For 13 crystals that contain silicon, the maximum zone-centre phonon frequency without LO shift and mean nearest-neighbour distance were calculated with HSE06 using the unnamed plane-wave code, and the results are collected in the table below.

```
crystal,"max. phonon at Γ, no LO shift (cm⁻¹)",mean nearest-neighbour distance (Å)
CoSi (CsCl type),279.47,2.39
Mg2Si (antifluorite),282.34,2.74
PdPtSi (half-Heusler),320.16,2.46
SiSn (P3m1),357.65,2.60
NiIrSi2 (Pmm2),408.78,2.35
TiSi (NiAs type),437.95,2.65
RuSi (Pnma),440.85,2.44
Be2Si (antifluorite),450.58,2.28
TiSi (Pnma),472.87,2.47
BeCdSi2As4 (I-4),481.25,2.36
Li2ZnSiSe2S2 (C2),520.73,2.27
SiC (P3m1),958.36,1.88
SiC (P6_3mc),969.99,1.88
```

In most cases, a larger mean nearest-neighbour distance is accompanied by a lower maximum zone-centre phonon frequency without LO shift. TiSi (NiAs type) departs from this tendency: its mean nearest-neighbour distance is larger than that of CoSi (2.65 Å against 2.39 Å), yet its maximum zone-centre phonon frequency without LO shift is higher (437.95 cm⁻¹ against 279.47 cm⁻¹).